For this table we took 11 crystals of three elements and ran PBEsol calculations in Quantum ESPRESSO to get their formation energies. The mean atomic mass was simply worked out from each formula and was not part of the calculated results.

| crystal | mean atomic mass (u) | formation energy (eV/atom) |
|---|---|---|
| Pb5SeS4 (R-3m) | 124.32 | −0.56 |
| ZrPtGe (P-43m) | 119.64 | −0.59 |
| TaFeSb (half-Heusler) | 119.52 | −0.34 |
| MnFe3Pt2 (P4/mmm) | 102.11 | 0.00 |
| ZnSiSb2 (R3m) | 84.25 | 0.13 |
| TaAgN2 (R-3m) | 79.21 | −0.37 |
| V6PdPt (Pm-3) | 75.89 | −0.31 |
| WMoB2 (I-4m2) | 75.35 | −0.50 |
| AlGaSe3 (R32) | 66.72 | −0.61 |
| La4C2N5 (C2/m) | 59.06 | −1.15 |
| NbAlC2 (P3m1) | 35.98 | 0.10 |

We looked for a link between mean atomic mass and formation energy and, for these crystals, did not find a clear one.